The table below lists the surface energy and mean nearest-neighbour distance of 14 films that contain bismuth, calculated with PET-OMAD-S in UPET 0.3.1.

```
crystal            crystal structure    film  surface energy (J/m²)  mean nearest-neighbour distance (Å)
Ti2TaBi(110)                  P4/mmm  12.3 Å                  1.295                                2.774
Lu2Pt2BiSb(11-20)                R3m   6.9 Å                  1.161                                2.742
CuAuSnBi(11-20)                 P3m1   4.4 Å                  0.628                                2.579
La2Bi(100)                    I4/mmm   6.9 Å                  0.611                                3.317
CaMg2Bi2(11-20)                P-3m1   7.2 Å                  0.592                                2.937
SrMg2Bi2(11-20)                P-3m1   7.3 Å                  0.564                                2.972
CuAuSn4Bi4(100)                   C2   6.6 Å                  0.432                                2.683
CuBiTeO(100)                  P4/nmm   4.1 Å                  0.361                                2.265
KBiS2(11-20)                    R-3m   8.3 Å                  0.357                                2.714
BiVO4(101)                    I4_1/a   4.7 Å                  0.321                                1.777
BiSb3Te4S2(010)                   Cm   8.3 Å                  0.289                                2.674
TlBiTeSe(11-20)                  R3m   4.3 Å                  0.257                                2.827
LuBi(001)                  rock salt  12.4 Å                  0.252                                3.045
Na3Bi(0001)                 P6_3/mmc  19.3 Å                  0.246                                3.157
```

No consistent tendency in the mean nearest-neighbour distance can be read from the surface energy for this set of crystals. Among the crystals in the table, Ti2TaBi(110) has the highest surface energy, at 1.295 J/m², and Na3Bi(0001) has the lowest surface energy, at 0.246 J/m².